**Data memo: maximum instantaneous d-shell moment and Sommerfeld coefficient of crystals that contain tin**

Scope: 10 crystals that contain tin. Quantities: maximum instantaneous d-shell moment and Sommerfeld coefficient. Method: PBEsol+DMFT, run in w2dynamics 1.1.5 on the bands of Quantum ESPRESSO 7.5. The geometries used here come from an earlier relaxation with r2SCAN. The calculations assume a paramagnet at 600 K.

| crystal | max. instantaneous moment of a d shell (μB) | Sommerfeld coefficient γ (mJ/(K²·mol of atoms)) |
|---|---|---|
| Ba3Nb2SnO9 (P-3m1) | 1.502 | 1.6 |
| NiCuAgSn (Pmmm) | 0.935 | 1.2 |
| Co2NiCuSn4 (C2/m) | 1.373 | 1.9 |
| Ni3Sn (Cu3Au type) | 0.986 | 2.3 |
| PdSn2 (fluorite) | 0.710 | 0.9 |
| Cr3Sn (P6_3/mmc) | 1.972 | 4.1 |
| FeSn (P6/mmm) | 2.203 | 38.5 |
| CoSn2 (I4/mcm) | 1.392 | 1.6 |
| FeSn2 (I4/mcm) | 2.158 | 19.6 |
| SrCaNi8Sn4 (I422) | 0.956 | 1.9 |

Sorting by maximum instantaneous d-shell moment shows a tendency: a larger maximum instantaneous d-shell moment is usually paired with a larger Sommerfeld coefficient. Ba3Nb2SnO9 departs from the tendency relative to Ni3Sn: a larger maximum instantaneous d-shell moment (1.502 μB against 0.986 μB) with a smaller Sommerfeld coefficient (1.6 mJ/(K²·mol of atoms) against 2.3 mJ/(K²·mol of atoms)). The Sommerfeld coefficient ranges from 0.9 mJ/(K²·mol of atoms) for PdSn2 to 38.5 mJ/(K²·mol of atoms) for FeSn.